# Crystals of three elements: product of resistivity and mean free path, elastic constant C13 and elastic constant C33

We report here the product of resistivity and mean free path, elastic constant C13 and elastic constant C33 of 8 crystals of three elements, as calculated at the r2SCAN level in the unnamed plane-wave code.

| crystal | structure | resistivity × mean free path (×10⁻¹⁶ Ω m²) | C13 (GPa) | C33 (GPa) |
|---|---|---|---|---|
| PtRhRu2 | P4mm | 4.546 | 206.3 | 481.27 |
| TiTaW2 | P4/mmm | 4.797 | 189.9 | 311.97 |
| TaWN | P3m1 | 6.469 | 302.2 | 404.98 |
| Ti2CuRu | P4/mmm | 9.239 | 136.9 | 225.65 |
| HfNbB2 | R-3m | 9.644 | 144.1 | 328.08 |
| Ti2TaRu3 | P4/mmm | 15.777 | 156.2 | 422.37 |
| TiRuGe | P4/nmm | 21.991 | 107.1 | 265.56 |
| Ta2VN3 | P-6 | 31.760 | 134.2 | 660.44 |

The product of resistivity and mean free path broadly decreases as the elastic constant C13 increases across the table. This tendency is not without exceptions. Ti2TaRu3 has a higher elastic constant C13 than Ti2CuRu (156.2 GPa against 136.9 GPa), yet its product of resistivity and mean free path is larger (15.777 ×10⁻¹⁶ Ω m² against 9.239 ×10⁻¹⁶ Ω m²). Of the crystals considered, TaWN has the highest elastic constant C13, at 302.2 GPa, whereas TiRuGe, at 107.1 GPa, has the lowest.